### Computed maximum atomic spin moments for crystals of space group I-4

We calculated the maximum atomic spin moments of 7 crystals of space group I-4 with PBEsol, running the calculations in VASP. The table gathers the results. One column needs no calculation at all: the mean atomic mass comes straight from the formula.

```
crystal     max. spin moment of an atom (μB)  mean atomic mass (u)
MnAlCdAgO4                               4.2                 45.77
ErYV2O8                                  2.9                 40.50
Fe3P                                     2.1                 49.63
Fe2NiB                                   1.9                 45.30
SrCaZrRuO6                               1.4                 41.60
MgZnNi4O8                                0.7                 32.32
ZnCdNi4O8                                0.7                 38.61
```

Even with nearly equal mean atomic mass, at 45.77 u for MnAlCdAgO4 and 45.30 u for Fe2NiB, the two crystals differ clearly in maximum atomic spin moment, which is 4.2 μB and 1.9 μB. As a rough rule, crystals with a higher mean atomic mass also tend to have a larger maximum atomic spin moment. Fe2NiB and ErYV2O8 run against this tendency. Fe2NiB has the higher mean atomic mass of the two (45.30 u and 40.50 u), while its maximum atomic spin moment is smaller (1.9 μB and 2.9 μB). The 3 crystals that contain nickel have a mean maximum atomic spin moment of 1.1 μB. For the others the mean is 2.6 μB.